### Table of volume per atom, density, lattice parameter c and formation energy, crystals of space group P31m that contain nitrogen

The table lists the volume per atom, density, lattice parameter c and formation energy of 11 crystals of space group P31m that contain nitrogen, calculated with MACE-MPA-0+D3(BJ) in MACE 0.3.16.

| crystal | volume per atom (Å³) | density (g/cm³) | c (Å) | formation energy (eV/atom) |
|---|---|---|---|---|
| AlGa5N6 | 11.260 | 5.6 | 5.18 | -0.79 |
| AlIn5N6 | 14.722 | 6.4 | 5.61 | -0.29 |
| AlB5N6 | 6.444 | 3.5 | 4.29 | -1.22 |
| Al3GaIn2N6 | 12.216 | 5.3 | 5.34 | -0.83 |
| B6P5N | 10.838 | 3.0 | 5.17 | -0.37 |
| Al2InSi3C3N3 | 11.007 | 4.2 | 5.12 | -0.66 |
| B6As5N | 12.483 | 5.0 | 5.43 | -0.01 |
| Ga6As5N | 20.531 | 5.4 | 6.38 | -0.28 |
| B6Sb5N | 15.712 | 6.1 | 5.79 | 0.37 |
| Al5GaN6 | 10.601 | 3.8 | 5.03 | -1.40 |
| ScAl2Ga3N6 | 11.463 | 4.7 | 5.16 | -1.11 |

Ga6As5N has the largest lattice parameter c in the table (6.38 Å), and AlB5N6 has the smallest lattice parameter c (4.29 Å). Where the lattice parameter c is larger, the volume per atom is usually larger too. One case against the trend: for AlGa5N6 the lattice parameter c is 5.18 Å and the volume per atom is 11.260 Å³, for ScAl2Ga3N6 the lattice parameter c is 5.16 Å and the volume per atom is 11.463 Å³. The larger lattice parameter c here comes with the smaller volume per atom. Mean lattice parameter c: 5.10 Å for the 7 crystals that contain aluminium, 5.69 Å for the rest. B6P5N 5.17 Å, B6As5N 5.43 Å, B6Sb5N 5.79 Å: one element replaced down the group, the lattice parameter c up at each step.